# Films that contain oxygen and their calculated ionisation energy and maximum atomic spin moment

The following table holds calculated values. It gives the ionisation energy and maximum atomic spin moment for 6 films that contain oxygen. The calculations used HSE06 in the unnamed code.

| crystal | crystal structure | film | ionisation energy (eV) | max. spin moment of an atom (μB) |
|---|---|---|---|---|
| NiWO4(010) | P2/c | 5.6 Å | 9.13 | 1.74 |
| CuWO4(001) | P2/c | 7.5 Å | 9.07 | 0.79 |
| Nb2Cu3O8(001) | P-1 | 17.3 Å | 8.63 | 0.76 |
| CoAs2O6(11-20) | P-31m | 4.8 Å | 8.58 | 2.66 |
| MgVO3(110) | Cmcm | 18.6 Å | 5.73 | 0.78 |
| Mg4VO5(001) | I4/m | 8.5 Å | 2.84 | 2.40 |

No clear link between the ionisation energy and the maximum atomic spin moment appears in this table.